Table of volume per atom and density of states near the Fermi level for crystals that contain zinc

The volume per atom and density of states near the Fermi level in this table rest on calculations with PBEsol in Quantum ESPRESSO 7.5 and cover 7 crystals that contain zinc.

| crystal | structure | volume per atom (Å³) | DOS within 0.2 eV of the Fermi level (states/eV per atom) |
|---|---|---|---|
| ZnCo | WC type | 11.59 | 1.081 |
| V4Zn5 | I4/mmm | 13.30 | 0.678 |
| ZnNiAg | P-62m | 13.87 | 0.432 |
| ZnPt | CsCl type | 13.89 | 0.458 |
| ZrZn3 | P6_3/mmc | 15.59 | 0.409 |
| Li6ZnCd | R-3m | 16.73 | 0.449 |
| Zn2Al3 | P-3m1 | 17.16 | 0.398 |

A larger volume per atom generally goes along with a lower density of states near the Fermi level in this table, although the trend is not strict. One exception involves ZnPt and ZnNiAg. The volume per atom of ZnPt (13.89 Å³) exceeds that of ZnNiAg (13.87 Å³), while its density of states near the Fermi level (0.458 states/eV per atom) is higher than that of ZnNiAg (0.432 states/eV per atom). The density of states near the Fermi level ranges from 0.398 states/eV per atom for Zn2Al3 to 1.081 states/eV per atom for ZnCo.